The table below lists minimum direct gaps for 12 crystals that contain gallium, calculated with r2SCAN0 in VASP 6.6.1. Structures were not relaxed at this level but taken from a PBEsol relaxation. The mean atomic mass is not a calculated result. It follows directly from the formula.

| crystal | structure | minimum direct gap (eV) | mean atomic mass (u) |
|---|---|---|---|
| LiGaO2 | Pna2_1 | 6.138 | 27.17 |
| GaAlN2 | P3m1 | 5.249 | 31.18 |
| Sc2GaInO6 | P-3m1 | 4.875 | 37.04 |
| GaCuO2 | P6_3/mmc | 4.839 | 41.32 |
| ScGaCu2O4 | P-3m1 | 4.767 | 38.22 |
| YScGaN3 | Imm2 | 3.837 | 40.93 |
| Sc2AlGaSe6 | R3 | 3.101 | 66.04 |
| GaAlAs2 | P-4m2 | 2.802 | 61.64 |
| GaAlAs2 | Pmn2_1 | 2.755 | 61.64 |
| AlGa2As3 | P-4m2 | 2.599 | 65.20 |
| Ga2AgAuS4 | P222_1 | 2.387 | 71.57 |
| CaLiGaAs2 | P3m1 | 1.141 | 53.32 |

Minimum direct gap ranges from 1.141 eV for CaLiGaAs2 to 6.138 eV for LiGaO2. Sorting by minimum direct gap roughly reverses the order by mean atomic mass, with a larger minimum direct gap usually meaning a lower mean atomic mass. Sc2AlGaSe6 goes against this: its minimum direct gap is larger than that of CaLiGaAs2 (3.101 eV against 1.141 eV), yet its mean atomic mass is higher (66.04 u against 53.32 u).